Below are 12 crystals that contain oxygen with their volume per atom, density and formation energy. Each value was calculated in SevenNet 0.13.0 with SevenNet-0.

\begin{tabular}{lrrrr}
\hline
crystal & structure & volume per atom (Å³) & density (g/cm³) & formation energy (eV/atom) \\
\hline
BaTi2PbO6 & Fm-3m & 12.82 & 6.9 & -2.726 \\
NbSbO4 & P4/mmm & 11.65 & 6.6 & -1.787 \\
Sr4HfO6 & R-3c & 16.16 & 5.8 & -3.007 \\
KTi2BiO6 & Amm2 & 12.76 & 5.7 & -2.486 \\
BaSr2Zr3O9 & P4/mmm & 14.99 & 5.4 & -3.238 \\
SrO2 & I4/mmm & 14.51 & 4.6 & -1.914 \\
SiAs2O7 & P6\_3/m & 13.42 & 3.6 & -1.557 \\
Zr2HfSi2PbO12 & C2 & 21.34 & 3.5 & -2.610 \\
Na3NbO8 & I-42m & 13.45 & 3.0 & -1.314 \\
ZrSnO4 & C2 & 26.58 & 2.9 & -2.206 \\
SiGeO4 & P-3m1 & 19.12 & 2.4 & -2.156 \\
TiSiO4 & P2 & 16.76 & 2.3 & -2.918 \\
\hline
\end{tabular}

The largest volume per atom belongs to ZrSnO4 (26.58 Å³). The smallest volume per atom belongs to NbSbO4 (11.65 Å³). In most cases, the volume per atom is smaller where the density is higher. This is a tendency, not a rule. The trend does not hold for Sr4HfO6 and SiAs2O7. Density: 5.8 g/cm³ for Sr4HfO6, 3.6 g/cm³ for SiAs2O7. Volume per atom: 16.16 Å³ for Sr4HfO6, 13.42 Å³ for SiAs2O7. So Sr4HfO6 has the higher density, but its volume per atom is larger. The atoms of Sr4HfO6 take up more room than those of SiAs2O7. Yet Sr4HfO6 is the denser one. The reason is mass. The mean atomic mass of Sr4HfO6 is 57 u, against 29 u for SiAs2O7. BaSr2Zr3O9 and Na3NbO8 are another exception. BaSr2Zr3O9 has the higher density (5.4 g/cm³ against 3.0 g/cm³), but its volume per atom is larger: 14.99 Å³ against 13.45 Å³. Density is mean atomic mass divided by volume per atom. BaSr2Zr3O9 has the larger volume per atom. But its mean atomic mass is 49 u, while that of Na3NbO8 is 24 u. The heavier atoms make BaSr2Zr3O9 the denser crystal.